For 11 tin-doped crystals that contain oxygen, we calculated the distance to the site's neighbours and change in volume per atom using rigid-ion Morse as implemented in LAMMPS 22 Jul 2025, and the results are collected here.

```
crystal   crystal structure                      defect  mean distance to neighbours (Å)  change in volume (%)
BaZrO3     cubic perovskite  Sn-doped, cell of 40 atoms                           2.0710                 -0.62
ZrO2                 P2_1/c  Sn-doped, cell of 24 atoms                           2.1619                  0.52
TiCoO3                  R-3  Sn-doped, cell of 40 atoms                           2.0264                  1.10
BaTiO3     cubic perovskite  Sn-doped, cell of 40 atoms                           2.0661                  1.15
SrTiO3     cubic perovskite  Sn-doped, cell of 40 atoms                           2.0260                  1.41
Mg2GeO4              spinel  Sn-doped, cell of 56 atoms                           1.9105                  1.50
Sc2Ge2O7               C2/m  Sn-doped, cell of 33 atoms                           1.9088                  2.46
CaGe2O5                Pbam  Sn-doped, cell of 32 atoms                           2.0126                  2.59
GeO2                   Pbcn  Sn-doped, cell of 24 atoms                           2.0263                  3.18
MgSiO3                  R32  Sn-doped, cell of 40 atoms                           2.0239                  3.55
Ni2SiO4              spinel  Sn-doped, cell of 28 atoms                           1.8963                  5.30
```

At the two ends of the change in volume per atom range sit Sn-doped Ni2SiO4, with 5.30 %, and Sn-doped BaZrO3, with -0.62 %. The change in volume per atom and the distance to the site's neighbours broadly move in opposite directions: where the change in volume per atom is larger, the distance to the site's neighbours is mostly smaller. For Sn-doped GeO2 and Sn-doped Mg2GeO4 the pattern is reversed: Sn-doped GeO2 leads in change in volume per atom (3.18 % against 1.50 %), yet its distance to the site's neighbours is larger (2.0263 Å against 1.9105 Å).